For 9 crystals of three elements, maximum atomic spin moments were calculated with WC in FLEUR. The table sums up what came out. We did not relax the structures in this step. That had already been done with PBE. Mean atomic mass is listed for reference only. It comes from the formula, not from the calculations.

```
crystal,structure,mean atomic mass (u),max. spin moment of an atom (μB)
TaRu3N4,P-3m1,68,0.000
Ni4PdPt,R-3m,89,0.479
Mn2ZnPt,P4/mmm,93,3.528
CoNiPd2,P-6m2,83,2.018
GdMn2Sb2,P-3m1,102,6.950
Cr5NiTe6,P-3m1,90,3.622
Co2SiGe,P4/mmm,55,0.487
AlNi2Cu3,Pm,56,0.343
NbCo6W,P-6m2,79,0.000
```

In most cases a larger maximum atomic spin moment goes along with a higher mean atomic mass. Co2SiGe and NbCo6W are a case where it does not hold. Co2SiGe has 0.487 μB for maximum atomic spin moment and NbCo6W has 0.000 μB, yet the mean atomic mass of Co2SiGe is lower, at 55 u against 79 u. For Ni4PdPt and Co2SiGe the maximum atomic spin moment is almost equal (0.479 μB vs. 0.487 μB), whereas the mean atomic mass is clearly different (89 u vs. 55 u).